## Crystals that contain zinc: calculated effective electron mass, maximum zone-centre phonon frequency without LO shift and static permittivity

Here I collect 12 crystals that contain zinc and give their effective electron mass, maximum zone-centre phonon frequency without LO shift and static permittivity, each calculated with r2SCAN using the unnamed plane-wave code. Whether all of these crystals can be made is not something these calculations reveal, and some exist only on paper.

```
crystal,electron mass (mₑ),"max. phonon at Γ, no LO shift (cm⁻¹)",static relative permittivity
Ba3Nb2ZnO9 (P-3m1),0.93,785.0,51.98
SrZn2O3 (Immm),0.30,585.6,21.43
ZnIn2SnO6 (R3),0.20,635.0,13.31
Mg3ZnO4 (Pm-3m),0.30,532.2,12.33
Y3ZnTlP4 (P-43m),0.64,307.5,11.49
ZnTe (P6_3mc),0.11,200.4,10.39
ZnCd3Se2S2 (Cmm2),0.13,277.3,9.60
Zn2SeS (P-4m2),0.16,285.4,9.04
CdZnS2 (P3m1),0.18,339.8,9.01
Mg2Zn2CdSe5 (Imm2),0.16,335.7,8.43
CaMg2ZnCd2Se6 (Cm),0.18,300.8,8.26
CaMg2ZnCd2O6 (Cm),0.29,593.1,7.90
```

On the whole, the effective electron mass is larger where the maximum zone-centre phonon frequency without LO shift is higher, though not in every case. The tendency does not hold for ZnIn2SnO6 and Y3ZnTlP4. The maximum zone-centre phonon frequency without LO shift of ZnIn2SnO6 is 635.0 cm⁻¹ and that of Y3ZnTlP4 is 307.5 cm⁻¹, but the effective electron mass of ZnIn2SnO6, 0.20 mₑ, is smaller than the 0.64 mₑ of Y3ZnTlP4. If I take the 4 crystals that contain selenium, their effective electron masses average 0.16 mₑ. For the rest of the table the average is 0.37 mₑ. The effective electron mass ranges from 0.11 mₑ for ZnTe to 0.93 mₑ for Ba3Nb2ZnO9.